**Crystals that contain vanadium: calculated net spin moments per atom**

Calculations with r2SCAN in the unnamed code supply the net spin moments per atom of the 14 crystals that contain vanadium gathered in the following table. Only the mean atomic mass was not calculated, since it follows directly from the formula.

```
crystal             mean atomic mass (u)  net moment per atom (μB)
VCo2Ge2 (I4/mmm)                    62.8                     0.604
CsVI3 (P6_3/mmc)                   112.9                     0.600
Cs2V2I3Br3 (P-3m1)                  98.8                     0.600
TaV2WO8 (Cmm2)                      49.6                     0.417
Zr2VN3 (I4/mmm)                     45.9                     0.384
VCrB4 (Pmma)                        24.4                     0.366
ZrVGe2 (P4/mmm)                     71.9                     0.312
TiV2CN2 (P-6m2)                     31.6                     0.307
Nb2VMoO8 (Cmm2)                     38.4                     0.250
TiNb2VO8 (Cm)                       34.4                     0.179
HfTiNbVO8 (Cm)                      41.5                     0.167
V3IrO8 (C2/m)                       39.4                     0.167
VP2O7 (P2_1)                        22.5                     0.100
MgVO2 (C2/m)                        26.8                     0.000
```

Broadly, the net spin moment per atom and the mean atomic mass move in the same direction: the larger the one, the higher the other, with some exceptions. An exception appears with VCrB4 and HfTiNbVO8. Although VCrB4 has the larger net spin moment per atom (0.366 μB against 0.167 μB), its mean atomic mass of 24.4 u is lower than the 41.5 u of HfTiNbVO8. Across the table, the net spin moment per atom is largest for VCo2Ge2 (0.604 μB) and smallest for MgVO2 (0.000 μB).

It should be kept in mind that calculations like these say nothing about whether each crystal can be made, and some are known only on paper.